## Crystals that contain strontium, with calculated minimum direct gaps

The following 12 crystals that contain strontium were calculated with PBE+U in SIESTA 5.4.2, and the table reports their minimum direct gaps. Before these calculations, all structures were relaxed with PBEsol. Unlike the other columns, the mean atomic mass is obtained from the formula rather than from the calculations.

\begin{tabular}{lrr}
\hline
crystal & mean atomic mass (u) & minimum direct gap (eV) \\
\hline
SrTiO3 (cubic perovskite) & 37 & 2.6 \\
BaSrZr2O6 (I-42m) & 50 & 3.5 \\
BaSrZr2O6 (Imm2) & 50 & 3.6 \\
SrTiO3 (P4mm) & 37 & 2.7 \\
Sr2ZrTiO6 (I4/m) & 41 & 3.0 \\
Sr2HfGeO6 (Fm-3m) & 52 & 4.6 \\
SrCaHf2O6 (P4/mmm) & 58 & 4.0 \\
SrTiFe2O6 (R3) & 34 & 2.0 \\
Sr2ZrGeO6 (Fm-3m) & 44 & 4.3 \\
BaSrZr2O6 (Amm2) & 50 & 3.5 \\
SrTiO3 (Amm2) & 37 & 2.7 \\
Sr2HfSnO6 (P4/m) & 57 & 3.9 \\
\hline
\end{tabular}

The minimum direct gap is largest for Sr2HfGeO6 and smallest for SrTiFe2O6, with values of 4.6 eV and 2.0 eV respectively. There is a general tendency for the minimum direct gap to increase along with the mean atomic mass, with some departures from it. One departure concerns BaSrZr2O6 (I-42m) and Sr2ZrGeO6. The mean atomic mass is 50 u for BaSrZr2O6 (I-42m) and 44 u for Sr2ZrGeO6, while the minimum direct gap is 3.5 eV and 4.3 eV respectively, so the minimum direct gap of BaSrZr2O6 (I-42m) is smaller despite the higher mean atomic mass. A mean minimum direct gap of 2.6 eV is found for the 5 crystals that contain titanium, against 3.9 eV for all other entries.